For 7 crystals that contain potassium, the maximum atomic spin moment and band gap were calculated with vdW-DF2 in SIESTA 5.4.2 and are given in the table. Structure relaxation had been done separately with PBEsol. The mean atomic mass is given by the composition and needs no calculation.

| crystal | max. spin moment of an atom (μB) | band gap (eV) | mean atomic mass (u) |
|---|---|---|---|
| KVS2 (R3m) | 2.02 | 0.00 | 38.54 |
| KVO2 (C2/m) | 1.61 | 0.00 | 30.51 |
| KNaFeF4 (I4mm) | 3.54 | 0.65 | 27.70 |
| KCrO2 (C2/m) | 2.64 | 1.80 | 30.77 |
| KVTe2 (R3m) | 2.35 | 0.00 | 86.31 |
| KVSe2 (R3m) | 2.16 | 0.00 | 62.00 |
| K2FeO3 (Cmcm) | 2.76 | 0.54 | 30.34 |

A larger band gap mostly goes with a larger maximum atomic spin moment in this table. An exception appears when KCrO2 is compared with KNaFeF4. With a band gap of 1.80 eV against 0.65 eV, KCrO2 has the larger band gap, while its maximum atomic spin moment (2.64 μB) is smaller than that of KNaFeF4 (3.54 μB).

The maximum atomic spin moment grows steadily along KVS2 2.02 μB, KVSe2 2.16 μB, KVTe2 2.35 μB, where one element moves down its group. The mean maximum atomic spin moment is 2.04 μB for the 4 crystals that contain vanadium and 2.98 μB for the others. The maximum atomic spin moment ranges from 1.61 μB for KVO2 to 3.54 μB for KNaFeF4.